**Surface energy and density of states near the Fermi level of films that contain titanium**

Each row is one of 8 films that contain titanium. The columns give the surface energy and density of states near the Fermi level. These were calculated in Quantum ESPRESSO with PBE.

```
crystal,crystal structure,film,surface energy (J/m²),DOS within 0.2 eV of the Fermi level (states/eV per atom)
TiW2(100),Fmmm,6.3 Å,3.16,1.31
TiFe2Mo(110),P4/mmm,6.3 Å,2.38,0.91
TiWC(11-20),P3m1,7.5 Å,3.29,0.81
TiRu(110),CsCl type,6.5 Å,2.59,0.76
TiH2(111),fluorite,23.0 Å,1.30,0.65
TiS(10-10),NiAs type,5.6 Å,0.88,0.65
TiNbN2(001),I4_1/amd,6.5 Å,1.27,0.56
Ti2SiC(100),Pmn2_1,7.5 Å,1.97,0.48
```

Crystals with a higher density of states near the Fermi level mostly have a higher surface energy. TiS(10-10) is an exception. Its density of states near the Fermi level is higher than that of Ti2SiC(100) (0.65 states/eV per atom against 0.48 states/eV per atom). But its surface energy is lower: 0.88 J/m² against 1.97 J/m². The largest value of the density of states near the Fermi level is 1.31 states/eV per atom, for TiW2(100). The smallest is 0.48 states/eV per atom, for Ti2SiC(100).